Calculated Debye temperature and volume per atom of crystals of space group Pmm2

The table collects calculated Debye temperature and volume per atom for 14 crystals of space group Pmm2. The method was PBEsol, and the program VASP.

```
crystal       elastic Debye temperature (K)  volume per atom (Å³)
Hg4Te3S                                 140                 32.13
RbCeSeO                                 167                 30.47
AlGa3BiSb3                              230                 29.49
In2AsP                                  261                 26.78
AlIn3As4                                264                 26.76
AlGaIn2SbAs3                            266                 26.81
Be3CdTe3Se                              282                 23.42
Al6Sb3AsP2                              349                 24.98
BaHf2PbO6                               414                 14.20
SrSn2PbO6                               444                 13.63
YScIn2N4                                542                 12.67
Ta2WMoC4                                577                 10.78
Sc3Al2InN6                              794                 10.55
BPC2                                   1434                  8.23
```

Of all the crystals listed, BPC2 has the highest Debye temperature (1434 K) and Hg4Te3S the lowest (140 K). As a rule, though not always, the crystals whose volume per atom is larger are those whose Debye temperature is lower. An exception is AlGaIn2SbAs3: its volume per atom is larger than that of In2AsP (26.81 Å³ against 26.78 Å³), yet its Debye temperature is higher (266 K against 261 K). If we separate the 3 crystals that contain phosphorus from the rest, we find a mean Debye temperature of 681 K for them and of 375 K for the others.